## Calculated gap between filled and empty levels and maximum atomic spin moment for point defects in crystals that contain lithium

Here are 13 point defects in crystals that contain lithium, each with its gap between filled and empty levels and maximum atomic spin moment. None of these numbers is measured. They come from r2SCAN+rVV10 calculations that I ran in the unnamed plane-wave code. The structures themselves come from an earlier relaxation with r2SCAN.

```
crystal,crystal structure,defect,gap between filled and empty levels (eV),max. spin moment of an atom (μB)
LiF,rock salt,"F vacancy, cell of 31 atoms",1.867,0.0
Li2MnO3,C2/m,"N-doped, cell of 36 atoms",1.060,2.5
Li6BrClO2,P4/mmm,"Ni-doped, cell of 30 atoms",1.040,0.8
LiCoO2,R-3m,"F interstitial, cell of 29 atoms",0.998,0.4
LiLa2FeO6,R-3,"S-doped, cell of 40 atoms",0.956,2.5
Li4Nb3Mn3Te2O16,Cm,"Li vacancy (site 1 of 4), cell of 27 atoms",0.785,4.1
Li2CuWMoO8,P1,"Li vacancy (site 2 of 2), cell of 25 atoms",0.346,0.9
LiCrSi2O6,C2/c,"Si-on-Cr antisite, cell of 40 atoms",0.084,3.1
LiCr3O8,Pnnm,"Mg-doped, cell of 48 atoms",0.000,2.3
Li2CrO4,Cmcm,25% V,0.000,0.3
LiNbO3,R3c,"Rh-doped, cell of 40 atoms",0.000,0.9
LiSiBO4,I-4,"Zn-doped, cell of 35 atoms",0.000,0.1
BaLi2GeS4,I-42m,"Ba vacancy, cell of 31 atoms",0.000,0.1
```

Knowing the gap between filled and empty levels of a crystal in this table does not help much in guessing its maximum atomic spin moment. Averaging the gap between filled and empty levels gives 0.028 eV for the 3 crystals that contain chromium and 0.705 eV for all the others.